The density of states near the Fermi level, Fermi velocity and lattice parameter a of crystals of space group Fm-3m

We calculated the density of states near the Fermi level, Fermi velocity and lattice parameter a of 7 crystals of space group Fm-3m with r2SCAN+SOC in the unnamed plane-wave code, and the results are listed below. Unlike the other columns, the mean atomic mass needs no calculation: it comes straight from the formula.

| crystal | DOS within 0.2 eV of the Fermi level (states/eV per atom) | mean Fermi velocity (×10⁵ m/s) | a (Å) | mean atomic mass (u) |
|---|---|---|---|---|
| Nb3W | 1.08 | 5.9 | 6.52 | 115.64 |
| TaNb3 | 1.43 | 5.3 | 6.61 | 114.92 |
| Cu3Pt | 0.31 | 7.3 | 5.86 | 96.43 |
| Nb3Ru | 0.57 | 5.3 | 6.43 | 94.95 |
| Nb3Mo | 1.07 | 5.8 | 6.51 | 93.67 |
| Cu3Sn | 0.21 | 12.7 | 6.08 | 77.34 |
| AlCu3 | 0.25 | 12.2 | 5.78 | 54.41 |

The mean Fermi velocity is 5.6 ×10⁵ m/s among the 4 crystals that contain niobium, compared with 10.7 ×10⁵ m/s among the rest. On the whole, crystals with a higher density of states near the Fermi level have a lower Fermi velocity, though not every pair follows this. Nb3W goes against this: its density of states near the Fermi level is higher than that of Nb3Ru (1.08 states/eV per atom against 0.57 states/eV per atom), yet its Fermi velocity is higher (5.9 ×10⁵ m/s against 5.3 ×10⁵ m/s).